Films with (0001) faces that contain oxygen, calculated band gap, ionisation energy and electron affinity

Band gap, ionisation energy and electron affinity were calculated for 6 films with (0001) faces that contain oxygen with PBE+D3(BJ) in CP2K and are collected below. Relaxation was done separately, with PBEsol.

```
crystal       crystal structure    film  band gap (eV)  ionisation energy (eV)  electron affinity (eV)
SiO2(0001)               P3_221   9.1 Å          3.707                     8.4                    4.71
Ga3NO3(0001)             P6_3/m   7.8 Å          0.763                     5.3                    4.55
GaInO3(0001)                R-3  18.8 Å          1.740                     6.3                    4.53
Ga2O3(0001)                R-3c   4.5 Å          2.450                     6.2                    3.80
Lu2O3(0001)               P-3m1  11.4 Å          3.697                     6.5                    2.81
Al2O3(0001)                R-3c   6.5 Å          5.139                     7.2                    2.08
```

Al2O3(0001) has the largest band gap in the table, 5.139 eV. Ga3NO3(0001) has the smallest, 0.763 eV. Where the band gap is larger, the ionisation energy is mostly higher too. Ga2O3(0001) and GaInO3(0001) go against the trend. Band gap: 2.450 eV and 1.740 eV. Ionisation energy: 6.2 eV and 6.3 eV, so the ionisation energy of Ga2O3(0001) is lower. The 3 crystals that contain gallium average 1.651 eV in band gap. The others average 4.181 eV.